Calculated change in volume per atom and distance to the site's neighbours for point defects in crystals that contain boron

Below are the change in volume per atom and distance to the site's neighbours of 16 point defects in crystals that contain boron. All values were calculated with r2SCAN using VASP.

```
crystal    crystal structure                      defect  change in volume (%)  mean distance to neighbours (Å)
GaB5As6                 Pmm2  Zn-doped, cell of 24 atoms                 3.907                            2.347
BP                  wurtzite                    2.78% Sn                 2.584                            2.331
FeBO3                   R-3c  Sn-doped, cell of 40 atoms                 2.319                            2.061
MoB2                  P6/mmm                      25% Nb                 1.311                            2.420
Al2B3N5                  R3m  Ge-doped, cell of 40 atoms                 0.043                            1.818
Ru7B3                 P6_3mc                     8.33% C                −0.045                            2.114
Ru2B3               P6_3/mmc                     5.56% C                −0.171                            1.810
YRu3B2                P6/mmm                    16.7% Lu                −0.262                            3.117
HfB2                  P6/mmm                    12.5% Mg                −0.284                            2.503
Al4BSbAs4                 Cm                    12.5% Zn                −0.792                            2.438
InBSb2                 P-4m2  Ge-doped, cell of 32 atoms                −0.859                            2.670
LaB3O6                  C2/c   Y-doped, cell of 40 atoms                −2.115                            2.542
Mo5B6                   Cmmm                       20% V                −2.333                            2.295
BaB6                   Pm-3m  La-doped, cell of 28 atoms                −2.377                            3.111
YB6                    Pm-3m                     16.7% C                −3.275                            1.640
Ga5InBAs7                R3m                      20% Be                −3.738                            2.327
```

Put side by side, the change in volume per atom and distance to the site's neighbours values show no clear pattern. Compare Mo5B6 with 20% V and La-doped BaB6. Their change in volume per atom values, −2.333 % and −2.377 %, are nearly equal, whereas their distance to the site's neighbours values, 2.295 Å and 3.111 Å, are clearly apart.